**Sheets that contain germanium compared by band gap and mean nearest-neighbour distance**

We calculated the band gap and mean nearest-neighbour distance for 13 sheets that contain germanium, using r2SCAN in the unnamed plane-wave code, and collected the results in the table that follows.

| crystal | band gap (eV) | mean nearest-neighbour distance (Å) |
|---|---|---|
| MgGe4SnO6 | 2.9 | 2.005 |
| MgGeSn4O6 | 2.9 | 2.071 |
| MgGe5O6 | 2.6 | 2.002 |
| GeS | 1.6 | 2.335 |
| PtGe2Se3S3 | 0.8 | 2.428 |
| HfTiGe2Te8 | 0.8 | 2.714 |
| ScGeSbTe4 | 0.2 | 2.893 |
| CaGeSe3 | 0.0 | 2.717 |
| CdGeSe3 | 0.0 | 2.626 |
| HgGeSe3 | 0.0 | 2.638 |
| GeTeSe | 0.0 | 2.650 |
| InGeSbTe4 | 0.0 | 2.929 |
| ZnGeSe3 | 0.0 | 2.498 |

InGeSbTe4 comes out with the largest mean nearest-neighbour distance in the table, 2.929 Å, while MgGe5O6 has the smallest, 2.002 Å. If you sort by mean nearest-neighbour distance, the band gaps tend to drop as you go, so a larger mean nearest-neighbour distance mostly goes with a smaller band gap. An exception is HfTiGe2Te8: its mean nearest-neighbour distance is larger than that of ZnGeSe3 (2.714 Å against 2.498 Å), yet its band gap is larger (0.8 eV against 0.0 eV).